Summary of estimated Vickers hardness, transverse speed of sound and Poisson's ratio for crystals of space group P3m1

The following table summarises estimated Vickers hardness, transverse speed of sound and Poisson's ratio for 16 crystals of space group P3m1. The values were computed in MACE at the MACE-MPA-0 level.

| crystal | estimated Vickers hardness (GPa) | transverse speed of sound (km/s) | Poisson's ratio |
|---|---|---|---|
| Ge11Sn | 5.51 | 2.642 | 0.2761 |
| GaB2As2P | 7.56 | 3.249 | 0.2837 |
| Ga3SbP2 | 4.86 | 2.644 | 0.2864 |
| Al2Ga3InSb6 | 3.56 | 2.178 | 0.2897 |
| AlGa2P2N | 7.27 | 3.511 | 0.2906 |
| Al2GaB3As6 | 5.41 | 2.818 | 0.2943 |
| Al2GaB3P6 | 6.26 | 3.739 | 0.2945 |
| GaIn2Sb3 | 2.94 | 1.898 | 0.3038 |
| Ga2InSbAs2 | 3.02 | 1.959 | 0.3090 |
| GaAlAs2 | 4.97 | 2.756 | 0.3091 |
| AlGaBP3 | 5.74 | 3.487 | 0.3176 |
| GaIn5As5P | 3.36 | 2.084 | 0.3188 |
| AlIn2As3 | 3.47 | 2.174 | 0.3203 |
| Al2GaB3Sb6 | 4.07 | 2.283 | 0.3215 |
| In3SbAsP | 2.85 | 1.911 | 0.3306 |
| GeSn2C | 3.61 | 1.990 | 0.3372 |

On the whole, the transverse speed of sound is higher where the estimated Vickers hardness is higher, although the tendency is not strict. An exception is seen for Ge11Sn and GaAlAs2: Ge11Sn has the higher estimated Vickers hardness of the two (5.51 GPa against 4.97 GPa), yet its transverse speed of sound is lower (2.642 km/s against 2.756 km/s). The 6 crystals that contain indium have a mean estimated Vickers hardness of 3.20 GPa, the others one of 5.53 GPa. Whether each of these crystals can actually be made is not established by such calculations, and some exist only on paper.